## Computed values of effective electron mass and band gap for crystals that contain oxygen

This table contains 12 crystals that contain oxygen together with their effective electron mass and band gap. None of the values were taken from elsewhere, since I calculated all of them with rSCAN in VASP 6.6.1.

```
crystal      structure  electron mass (mₑ)  band gap (eV)
ZnO        zinc blende                 0.2           1.14
Tl3AsO3            R3m                 0.6           1.49
Sc2SeO2         I4/mmm                 3.1           1.52
BaSc2ZrO6       P4/mmm                 0.8           1.61
MgAg2C2O6          R-3                 0.6           1.87
HfSnPb2O6         P4mm                 0.3           2.85
Si2GeSnO8         Immm                 0.3           3.30
MgZnW2O8            P2                 1.7           3.42
AlSbO4          P3_221                 0.5           3.42
Al4CdO7           C2/c                 0.4           3.78
AlAsO4          P3_221                 0.5           4.90
AlPO4           P3_221                 0.5           6.53
```

I could not find any clear relation between the effective electron mass and the band gap in this table.

Calculations of this kind say nothing about whether all of these crystals can be made, and a few of them have only been described on paper.